## Computed minimum direct gap and refractive index for crystals that contain lithium

Here are the minimum direct gap and refractive index of 10 crystals that contain lithium. None of these values is taken from experiment: each comes from my own LDA calculation in VASP.

| crystal | minimum direct gap (eV) | long-wavelength refractive index |
|---|---|---|
| LiF (rock salt) | 9.699 | 1.5 |
| LiF (wurtzite) | 7.799 | 1.4 |
| Li2SiO3 (Cmc2_1) | 5.678 | 1.7 |
| Li3ICl2 (I4/mmm) | 4.627 | 1.9 |
| LiTaO3 (R3c) | 3.766 | 2.3 |
| LiNbO3 (R3c) | 3.474 | 2.4 |
| Li2ZrMoO6 (R-3) | 2.372 | 2.5 |
| LiICl2 (R-3m) | 1.900 | 1.8 |
| SrLi2GeS4 (I-42m) | 1.876 | 2.3 |
| Li2NbBiO6 (R3) | 1.681 | 2.4 |

The minimum direct gap ranges from 1.681 eV for Li2NbBiO6 up to 9.699 eV for LiF (rock salt). The refractive index and the minimum direct gap tend to move in opposite directions: where the refractive index is higher, the minimum direct gap is mostly smaller. I note an exception in LiTaO3 and LiICl2: LiTaO3 has the higher refractive index (2.3, against 1.8 for LiICl2), while its minimum direct gap of 3.766 eV is larger than the 1.900 eV of LiICl2. These results say nothing about whether each crystal can be made. A few exist only on paper.